Below, 8 crystals of space group Cm with their density and shear modulus, each value calculated at the MACE-MPA-0 level in MACE.

| crystal | density (g/cm³) | shear modulus (GPa) |
|---|---|---|
| In6TeC3S2 | 5.51 | 16.6 |
| Si11Ge3C2 | 3.17 | 38.7 |
| CaMg5Se6 | 3.10 | 14.9 |
| Zn5CoO6 | 5.39 | 39.8 |
| Ti2CuW2 | 11.37 | 61.4 |
| Ta3Nb2VAsP5 | 9.04 | 119.5 |
| Al2GaSb3As4P2 | 4.79 | 20.9 |
| VMn2BiO7 | 5.65 | 30.0 |

As a rule, shear modulus and density go up together here: a higher shear modulus mostly comes with a higher density. The tendency breaks for Si11Ge3C2 and In6TeC3S2. Although the shear modulus of Si11Ge3C2 (38.7 GPa) is higher than that of In6TeC3S2 (16.6 GPa), the density of Si11Ge3C2 (3.17 g/cm³) is lower than that of In6TeC3S2 (5.51 g/cm³). Another case of this kind concerns Zn5CoO6 and VMn2BiO7. Of the two, Zn5CoO6 has the higher shear modulus, 39.8 GPa as opposed to 30.0 GPa, whereas its density is lower: 5.39 g/cm³ against 5.65 g/cm³ for VMn2BiO7.